**Calculated electron affinity and minimum direct gap of films that contain oxygen**

The table below lists the electron affinity and minimum direct gap of 12 films that contain oxygen, calculated at the vdW-DF-cx level with VASP 6.6.1. Before these calculations, all structures had been relaxed using PBE.

```
crystal       crystal structure    film  electron affinity (eV)  minimum direct gap (eV)
In2O3(010)                 Pbcn  11.2 Å                     6.2                    0.249
MgPbO2(100)              P4/nmm   8.0 Å                     4.1                    0.388
Cu2O(111)                 Pn-3m  12.5 Å                     4.5                    0.446
ZnO(10-10)             wurtzite   5.7 Å                     4.7                    1.298
MgTiO3(0001)                R-3  18.7 Å                     2.4                    2.082
ZrO2(100)              P4_2/nmc   5.4 Å                     2.4                    2.630
HfTiO4(010)                  Pc  10.0 Å                     4.4                    2.955
HfO2(001)                rutile  19.4 Å                     2.4                    3.415
YNbO4(001)                 P2/c  10.6 Å                     3.9                    3.497
SiO2(001)              P4_12_12  10.6 Å                     4.6                    3.632
AlPO4(001)                 P2_1   9.0 Å                     4.2                    3.823
SiGeO4(110)              C222_1  15.2 Å                     4.4                    3.982
```

For this set of crystals, knowing the minimum direct gap gives little guide to the electron affinity.